# Density of states near the Fermi level and mean nearest-neighbour distance for a set of crystals of space group Amm2

We consider here 8 crystals of space group Amm2, whose density of states near the Fermi level and mean nearest-neighbour distance were computed with PBE in VASP 6.6.1 and are listed in the table that follows. Unlike the other columns, the mean atomic mass is fixed by the formula alone and was not calculated. It should be borne in mind that such calculations say nothing about whether every one of these crystals can be synthesised. Some are purely hypothetical.

\begin{tabular}{lrrr}
\hline
crystal & mean atomic mass (u) & DOS within 0.2 eV of the Fermi level (states/eV per atom) & mean nearest-neighbour distance (Å) \\
\hline
ZrNbAg2 & 99.97 & 1.00 & 2.76 \\
TiNiSi4 & 36.48 & 0.56 & 2.47 \\
CaZrGa2Pb2 & 114.19 & 0.55 & 2.94 \\
CoPd5Si2Ge & 79.98 & 0.45 & 2.40 \\
Y2GaSn2Sb & 101.12 & 0.40 & 3.02 \\
Li4SiSnSb4 & 66.16 & 0.29 & 2.73 \\
LuNiC2 & 64.42 & 0.28 & 1.82 \\
Cu5AgSn2 & 82.88 & 0.27 & 2.68 \\
\hline
\end{tabular}

A larger mean nearest-neighbour distance tends to accompany a higher mean atomic mass in this table. Compare TiNiSi4 with CoPd5Si2Ge. With 2.47 Å against 2.40 Å, TiNiSi4 has a larger mean nearest-neighbour distance, yet its mean atomic mass of 36.48 u is lower than the 79.98 u of CoPd5Si2Ge.

The mean nearest-neighbour distance ranges from 1.82 Å for LuNiC2 to 3.02 Å for Y2GaSn2Sb. With mean nearest-neighbour distances of 2.76 Å and 2.73 Å, ZrNbAg2 and Li4SiSnSb4 are hardly distinguishable in this respect, yet the mean atomic mass is 99.97 u for the one and 66.16 u for the other.